# Calculated values of elastic constant C11, Young's modulus and bulk modulus: crystals that contain niobium

Listed here are 12 crystals that contain niobium together with their elastic constant C11, Young's modulus and bulk modulus, as calculated in CP2K 2026.2 at the optB88-vdW level.

```
crystal,C11 (GPa),Young's modulus (GPa),bulk modulus (GPa)
NbWTe2Se2 (P3m1),128,53.33,40
NbWSe2S2 (P3m1),181,75.00,53
NbWMo2S8 (P-6m2),215,89.25,61
NbZn3 (Cu3Au type),190,174.35,121
NbAs (I4_1md),259,205.00,156
NbP (WC type),256,271.92,180
NbP (I4_1md),325,263.25,183
NbMo3 (P4/mmm),425,268.93,237
NbC (rock salt),646,482.69,298
NbN (rock salt),653,334.42,306
NbN (NiAs type),456,439.32,309
NbMoN2 (P-6m2),566,460.59,324
```

Where the bulk modulus is higher, the Young's modulus is usually higher too, although the relation is not strict. The tendency does not hold for NbN (NiAs type) and NbC. Although NbN (NiAs type) has a higher bulk modulus (309 GPa, against 298 GPa for NbC), its Young's modulus of 439.32 GPa is lower than the 482.69 GPa of NbC. Splitting the table, the 3 crystals that contain tungsten give a mean Young's modulus of 72.53 GPa, while the others give 322.27 GPa.